Below are the mean nearest-neighbour distance, lattice parameter c and lattice parameter b of 6 crystals of space group Immm that contain silicon. They were calculated with VASP, using SCAN. Mean atomic masses were taken from the formulas and did not come from the calculations.

| crystal | mean nearest-neighbour distance (Å) | c (Å) | b (Å) | mean atomic mass (u) |
|---|---|---|---|---|
| Nb2PtSi2 | 2.48 | 7.7837 | 5.1782 | 87.41 |
| SiGeSn2O8 | 1.86 | 6.4743 | 6.3491 | 38.84 |
| LiSi | 2.38 | 6.5285 | 5.4806 | 17.51 |
| Nb2NiSi2 | 2.41 | 7.7511 | 5.0419 | 60.14 |
| Si3SnO8 | 1.80 | 6.2389 | 6.0301 | 27.58 |
| SiSn3O8 | 1.90 | 6.5487 | 6.5317 | 42.68 |

Lattice parameter b and mean nearest-neighbour distance tended to move in opposite directions: where the lattice parameter b was larger, the mean nearest-neighbour distance was mostly smaller. One exception was SiSn3O8: its lattice parameter b was larger than that of Si3SnO8 (6.5317 Å against 6.0301 Å), yet its mean nearest-neighbour distance was larger (1.90 Å against 1.80 Å). SiSn3O8 had the largest lattice parameter b in the table (6.5317 Å), and Nb2NiSi2 had the smallest lattice parameter b (5.0419 Å).